# Results for films with (11-20) faces: minimum direct gap, electron affinity and ionisation energy

For 7 films with (11-20) faces, the minimum direct gap, electron affinity and ionisation energy come from calculations with r2SCAN in VASP 6.6.1. The table collects them.

```
crystal	crystal structure	film	minimum direct gap (eV)	electron affinity (eV)	ionisation energy (eV)
GaInAs2(11-20)	R3m	6.2 Å	0.94	4.6	5.2
Cd4Te2SeS(11-20)	R3m	11.0 Å	1.58	4.1	5.7
Al2GaSb3(11-20)	P3m1	4.3 Å	1.68	3.7	5.3
Ge(11-20)	P6_3/mmc	8.0 Å, H-capped	1.98	3.1	4.8
CdSe(11-20)	wurtzite	4.3 Å	2.54	3.6	6.2
CdZnS2(11-20)	P3m1	5.9 Å	2.70	3.6	6.3
Mg2SeS(11-20)	–	8 Å, S at the surface	3.73	2.9	6.6
```

The minimum direct gap ranges from 0.94 eV for GaInAs2(11-20) to 3.73 eV for Mg2SeS(11-20). As a tendency, the electron affinity is smaller in crystals whose minimum direct gap is larger. CdZnS2(11-20) and Ge(11-20) break the tendency. With 2.70 eV, CdZnS2(11-20) has a larger minimum direct gap than Ge(11-20), which has 1.98 eV. Yet the electron affinity of CdZnS2(11-20), 3.6 eV, is larger than that of Ge(11-20), 3.1 eV. The 3 crystals that contain sulfur have a mean minimum direct gap of 2.67 eV. The others have a mean of 1.78 eV.